## Table of change in volume per atom, substitution energy and distance to the site's neighbours for point defects in crystals that contain cadmium

Ran 8 point defects in crystals that contain cadmium in the unnamed code with r2SCAN. The table lists the resulting change in volume per atom, substitution energy and distance to the site's neighbours.

| crystal | crystal structure | defect | change in volume (%) | substitution energy (eV) | mean distance to neighbours (Å) |
|---|---|---|---|---|---|
| CdCuAgSnSe4 | I-4 | S-doped, cell of 40 atoms | -0.731 | -0.129 | 2.4602 |
| Li2CdGeSe4 | I-42m | Zn-doped, cell of 40 atoms | -1.236 | 0.005 | 2.4921 |
| Cd3Hg2Se2S3 | R3m | I-doped, cell of 40 atoms | 2.796 | 0.910 | 2.9925 |
| Sc6InCd | P-6m2 | Zr-doped, cell of 24 atoms | -0.273 | 0.225 | 3.1765 |
| ZnCdO2 | R-3m | In-doped, cell of 28 atoms | 1.184 | -0.198 | 2.2202 |
| MnCd3Te4 | Pmm2 | I-doped, cell of 32 atoms | 1.570 | 1.067 | 3.0512 |
| Cd6Se5S | R3 | In-doped, cell of 24 atoms | 1.554 | 1.052 | 2.6718 |
| Ga4CdSb4Se | R3m | S-doped, cell of 30 atoms | -0.725 | 0.200 | 2.5186 |

Most crystals here follow one pattern. The larger the distance to the site's neighbours, the higher the substitution energy. A few break it. Zr-doped Sc6InCd is an exception with respect to In-doped Cd6Se5S. Its distance to the site's neighbours is larger (3.1765 Å against 2.6718 Å), but its substitution energy is lower (0.225 eV against 1.052 eV). Substitution energy runs from -0.198 eV for In-doped ZnCdO2 up to 1.067 eV for I-doped MnCd3Te4.